# A look at the band gap and effective hole mass of crystals of four elements

Using VASP and optB86b-vdW, I worked out the band gap and effective hole mass of 10 crystals of four elements. The results are gathered in the table. I used crystal structures that had already been relaxed with PBE. The mean atomic mass is not a result of the calculations. I read it off the formula.

\begin{tabular}{lrrr}
\hline
crystal & band gap (eV) & hole mass (mₑ) & mean atomic mass (u) \\
\hline
BaMgTeSe (R3m) & 1.69 & 0.34 & 92.1 \\
Li2HfWSe6 (R3) & 0.33 & 0.97 & 85.0 \\
PbBiSbO6 (P312) & 0.88 & 0.71 & 70.4 \\
NaScHf2O6 (I-42m) & 3.11 & 1.26 & 52.1 \\
Al4SbAs2P (Cm) & 0.96 & 0.24 & 51.3 \\
HfZn2GeO6 (R3) & 2.83 & 3.51 & 47.8 \\
BaTi2SnO6 (I4mm) & 1.52 & 1.22 & 44.8 \\
HfZn2SiO6 (R3) & 3.28 & 3.06 & 43.3 \\
Mg2ZrTiS6 (R3) & 1.07 & 0.63 & 38.0 \\
ScTaSi2O8 (I-4m2) & 3.57 & 2.57 & 34.2 \\
\hline
\end{tabular}

The effective hole masses range from 0.24 mₑ for Al4SbAs2P up to 3.51 mₑ for HfZn2GeO6. I see a general tendency for the effective hole mass to be larger when the band gap is larger. It is a tendency, not a law.

The rule does not hold for BaMgTeSe compared with Li2HfWSe6. Its band gap is larger (1.69 eV versus 0.33 eV), but its effective hole mass is smaller (0.34 mₑ versus 0.97 mₑ). A further case is ScTaSi2O8 compared with HfZn2GeO6. Here ScTaSi2O8 has the larger band gap (3.57 eV, against 2.83 eV for HfZn2GeO6), and still its effective hole mass of 2.57 mₑ is smaller than the 3.51 mₑ I obtained for HfZn2GeO6. The 6 crystals that contain oxygen have a mean effective hole mass of 2.05 mₑ, the others one of 0.55 mₑ.